Listed below are the work function, surface energy and mean nearest-neighbour distance of 11 films with (001) faces that contain arsenic, as calculated in GPAW 26.7.0 with PBE.

| crystal | crystal structure | film | work function (eV) | surface energy (J/m²) | mean nearest-neighbour distance (Å) |
|---|---|---|---|---|---|
| TaAsP(001) | P2/m | 4.0 Å | 4.250 | 1.910 | 2.3505 |
| InAs(001) | rock salt | 14.4 Å | 4.574 | 0.308 | 2.8293 |
| VAs(001) | Pnma | 9.4 Å | 4.622 | 1.687 | 2.4527 |
| Mn2As(001) | P4/nmm | 6.3 Å | 3.789 | 1.127 | 2.5400 |
| GaCo2As(001) | P2_1 | 9.4 Å | 4.494 | 1.099 | 2.3508 |
| YAs(001) | rock salt | 11.7 Å | 3.962 | 0.655 | 2.8679 |
| CoPdAs(001) | Pnma | 10.4 Å | 4.650 | 1.294 | 2.3938 |
| Sc2AlAs3(001) | Immm | 17.2 Å | 4.125 | 1.087 | 2.6474 |
| Cu2As(001) | P4/nmm | 11.9 Å | 4.843 | 0.587 | 2.5483 |
| AgAs2(001) | Pnnm | 6.8 Å | 4.073 | 0.578 | 2.5280 |
| MgCuAs(001) | P4/nmm | 19.0 Å | 3.285 | 0.557 | 2.6273 |

Among these crystals, the surface energy is highest for TaAsP(001) (1.910 J/m²) and lowest for InAs(001) (0.308 J/m²). The surface energy and the mean nearest-neighbour distance tend to move in opposite directions: crystals with a higher surface energy mostly show a smaller mean nearest-neighbour distance. Compared with MgCuAs(001), YAs(001) has the higher surface energy (0.655 J/m² against 0.557 J/m²) and nevertheless the larger mean nearest-neighbour distance (2.8679 Å against 2.6273 Å), contrary to the tendency.